### Results for crystals that contain silicon: band gap, Debye temperature and elastic constant C33

GFN1-xTB calculations in tblite give the band gap, Debye temperature and elastic constant C33 shown below for 12 crystals that contain silicon.

```
crystal            band gap (eV)  elastic Debye temperature (K)  C33 (GPa)
TaSi3Ge2C2 (P3m1)            0.0                            295      226.5
Si3Ge3SnC (P3m1)             0.0                            335      138.3
SiGe2 (P3m1)                 0.3                            347      132.7
Si2PbN4 (I-42d)              1.3                            468      196.5
Si9SnC2 (P3)                 0.7                            531      214.5
TaSi5C6 (P3m1)               0.0                            682      389.9
NbSi5C6 (P3m1)               0.0                            767      368.2
Si4SnC5 (I-4m2)              1.8                            783      298.3
Si5PbN8 (R-3m)               1.8                            816      422.7
ZrSi5N8 (R-3m)               1.3                            916      440.7
Si5SnN8 (R-3m)               2.2                            946      499.2
TiSi5N8 (R-3m)               0.3                           1011      461.1
```

Si5SnN8 shows the highest elastic constant C33 here (499.2 GPa), while SiGe2 shows the lowest (132.7 GPa). Where the elastic constant C33 is higher, the Debye temperature is usually higher too.

An exception: TaSi3Ge2C2 has the higher elastic constant C33 (226.5 GPa against 132.7 GPa for SiGe2) but a lower Debye temperature (295 K against 347 K). Crystals that contain germanium (3 in all) average 165.8 GPa in elastic constant C33, against 365.7 GPa for the remaining ones.